**Overview of volume per atom, density and minimum direct gap in crystals that contain copper**

For 13 crystals that contain copper, the volume per atom, density and minimum direct gap were calculated with AM05 using VASP 6.6.1, and the results are given below.

| crystal | volume per atom (Å³) | density (g/cm³) | minimum direct gap (eV) |
|---|---|---|---|
| Cu2O (Pn-3m) | 12.7 | 6.25 | 0.55 |
| Ga3CuP2Se2 (P-4m2) | 20.9 | 4.90 | 0.49 |
| ScCuS2 (I-42d) | 20.4 | 3.51 | 1.36 |
| Zn2GaCuTe4 (I-42m) | 27.6 | 5.82 | 0.71 |
| Ga3CuP2S2 (P-4m2) | 19.3 | 4.29 | 0.76 |
| Zn2AlCuS4 (I-42m) | 18.8 | 3.86 | 1.77 |
| AlGaCu2O4 (P-3m1) | 10.4 | 5.72 | 2.15 |
| Zn2InCuS4 (I-42m) | 20.1 | 4.51 | 0.86 |
| ScAlCu2O4 (P-3m1) | 11.3 | 4.83 | 2.23 |
| NaNb2CuO6 (R3) | 11.4 | 5.38 | 0.94 |
| Ga2CuPS2 (I-4m2) | 19.0 | 4.34 | 0.49 |
| Cs2CuAuO2 (C2/m) | 28.6 | 5.41 | 1.39 |
| GaInCu2O4 (P-3m1) | 12.3 | 6.32 | 1.01 |

The density ranges from 3.51 g/cm³ for ScCuS2 to 6.32 g/cm³ for GaInCu2O4. The data give no sign of a clear connection between density and volume per atom. Mean atomic mass divided by volume per atom gives the density. The units u and Å³ require a factor of 1.6605 to express it in g/cm³. NaNb2CuO6 and Cs2CuAuO2 have nearly the same density, 5.38 g/cm³ and 5.41 g/cm³, but clearly different volume per atom: 11.4 Å³ against 28.6 Å³.